**Volume per atom, Young's modulus and Debye temperature of crystals that contain arsenic**

UPET 0.3.1 calculations at the PET-OMat-S level supplied the volume per atom, Young's modulus and Debye temperature of the 10 crystals that contain arsenic collected here.

| crystal | structure | volume per atom (Å³) | Young's modulus (GPa) | elastic Debye temperature (K) |
|---|---|---|---|---|
| NaAs | P2_12_12_1 | 24.915 | 21.0 | 177.11 |
| BaFeHgAs2 | I-4m2 | 24.641 | 44.7 | 173.27 |
| Ce2GaSb4As | Cmmm | 25.035 | 48.8 | 176.55 |
| Ga5Sb4As | R3m | 28.776 | 72.8 | 254.70 |
| MgSiAs2 | I-42d | 24.113 | 74.5 | 331.66 |
| Al4In2AsP5 | P3m1 | 23.051 | 99.0 | 394.12 |
| AlGaAsP | I2_12_12_1 | 22.211 | 107.8 | 397.41 |
| GdYAs2 | R-3m | 25.240 | 109.2 | 292.64 |
| HfNi4AsP | Cmmm | 12.725 | 187.0 | 385.37 |
| NbWAs2P2 | Cm | 16.884 | 219.4 | 427.76 |

- Where the Young's modulus is higher, the Debye temperature is usually higher too.
- The rule does not hold for every pair. GdYAs2 has a higher Young's modulus than Al4In2AsP5 (109.2 GPa against 99.0 GPa), yet a lower Debye temperature (292.64 K against 394.12 K).
- With Young's moduli of 107.8 GPa and 109.2 GPa, AlGaAsP and GdYAs2 are almost level in Young's modulus, but not in Debye temperature, where they reach 397.41 K and 292.64 K.
- The highest Debye temperature in the table belongs to NbWAs2P2, at 427.76 K, and the lowest Debye temperature to BaFeHgAs2, at 173.27 K.